**Calculated band gaps for crystals of space group I-4m2**

For 8 crystals of space group I-4m2, the band gaps were calculated with PBE0@PBE using GPAW, and the results are collected in the table below. Each crystal structure was first relaxed with PBE, and the calculations were then performed on the relaxed structures. The mean atomic mass needs no calculation, since it follows from the formula alone.

```
crystal,band gap (eV),mean atomic mass (u)
AlGa2Sb3,1.3,88.62
AlGa2As3,1.9,65.20
HfGeO4,5.1,52.52
TaAlO4,4.8,45.32
ZrHfGe2O8,6.6,45.25
AlGa2P3,2.9,43.23
YTaSi2O8,6.0,37.83
ZrSiO4,6.0,30.55
```

At the top of the range for band gap is ZrHfGe2O8, with 6.6 eV. At the bottom is AlGa2Sb3, with 1.3 eV. Crystals with a higher mean atomic mass tend to have a smaller band gap, although the trend is not perfect. Compare HfGeO4 with AlGa2P3: HfGeO4 has the higher mean atomic mass (52.52 u against 43.23 u) but the larger band gap (5.1 eV against 2.9 eV). The band gap decreases steadily along the series AlGa2P3 2.9 eV, AlGa2As3 1.9 eV, AlGa2Sb3 1.3 eV, in which a single element is replaced by the next one down its group. The mean band gap is 5.7 eV among the 5 crystals that contain oxygen and 2.0 eV among the remainder.